Calculations with PBE, carried out in the unnamed plane-wave code, provide the net spin moment per atom and work function of the 11 films that contain iron listed below.

| crystal | crystal structure | film | net moment per atom (μB) | work function (eV) |
|---|---|---|---|---|
| Ga2Fe3Pt3(111) | – | 8 Å, Pt at the surface | 1.03 | 4.8 |
| NaFeO2(11-20) | R-3m | 7.6 Å | 1.05 | 3.4 |
| FeNi2(001) | I4/mmm | 15.9 Å | 1.31 | 4.5 |
| FeHgPt2(110) | P4/mmm | 6.1 Å | 0.95 | 4.9 |
| Al5FeCo(100) | – | 9 Å, Fe at the surface | 0.19 | 4.4 |
| Al2Fe3Ni5(101) | – | 10 Å, Al at the surface | 1.00 | 4.7 |
| GaFe3(111) | – | 8 Å, Fe at the surface | 1.80 | 4.8 |
| Fe5Ni(11-20) | R-3m | 5.8 Å | 2.48 | 4.3 |
| Fe3Co(010) | – | 8 Å, Co at the surface | 2.41 | 4.8 |
| Fe5Co(010) | Cmmm | 8.0 Å | 2.45 | 4.8 |
| FeCo(110) | CsCl type | 4.0 Å | 2.26 | 4.7 |

The values of work function do not follow those of net spin moment per atom in any recognizable pattern here. At 4.9 eV, the work function of FeHgPt2(110) is the largest in this set. That of NaFeO2(11-20), at 3.4 eV, is the smallest. A close match in net spin moment per atom does not imply a close match in work function. The net spin moment per atom of Ga2Fe3Pt3(111) is 1.03 μB and that of NaFeO2(11-20) is 1.05 μB, while the corresponding work functions are 4.8 eV and 3.4 eV.